Volume per atom, transverse speed of sound and heat capacity at 300 K of crystals with the half-Heusler structure

Here 11 crystals with the half-Heusler structure appear with their volume per atom, transverse speed of sound and heat capacity at 300 K, each computed with PET-OMAD-S using UPET.

| crystal | volume per atom (Å³) | transverse speed of sound (km/s) | isobaric heat capacity at 300 K (J/(K·mol of atoms)) |
|---|---|---|---|
| LiMgN | 10.25 | 5.8 | 19 |
| VCoSi | 12.87 | 4.2 | 21 |
| TaFeSb | 17.02 | 2.6 | 24 |
| MgNiAs | 15.66 | 2.8 | 24 |
| NaAlGe | 20.94 | 3.0 | 24 |
| CaMgGe | 25.26 | 3.0 | 24 |
| LiInGe | 20.75 | 2.4 | 24 |
| LiCdAs | 20.19 | 2.3 | 24 |
| YPdBi | 24.25 | 2.1 | 25 |
| RbKTe | 47.24 | 1.4 | 25 |
| YZnPb | 24.61 | 1.2 | 26 |

In most pairs of crystals, the one with the larger volume per atom also has the higher heat capacity at 300 K. CaMgGe breaks the pattern relative to YPdBi. Its volume per atom is larger (25.26 Å³ against 24.25 Å³), and still its heat capacity at 300 K is lower (24 J/(K·mol of atoms) against 25 J/(K·mol of atoms)). LiMgN shows the smallest volume per atom, 10.25 Å³, and RbKTe the largest, 47.24 Å³.